The following table gives calculated effective electron mass and minimum direct gap for 7 sheets that contain sulfur. The calculations used AM05 as implemented in SIESTA 5.4.2. A relaxation with PBEsol preceded these calculations and supplied the crystal structures.

| crystal | electron mass (mₑ) | minimum direct gap (eV) |
|---|---|---|
| In2Sb2Te2SeS3 | 0.54 | 1.3 |
| Bi2Sb2Te2SeS3 | 0.16 | 0.8 |
| Sc2Sb2Te2SeS3 | 0.61 | 1.3 |
| Mo2SeS3 | 0.50 | 1.7 |
| Sb2As2Te2SeS3 | 0.27 | 0.9 |
| W2SeS3 | 0.37 | 1.9 |
| Ga2Sb2Te2SeS3 | 0.72 | 0.8 |

In these crystals, the minimum direct gap and the effective electron mass do not appear to be related in any clear way.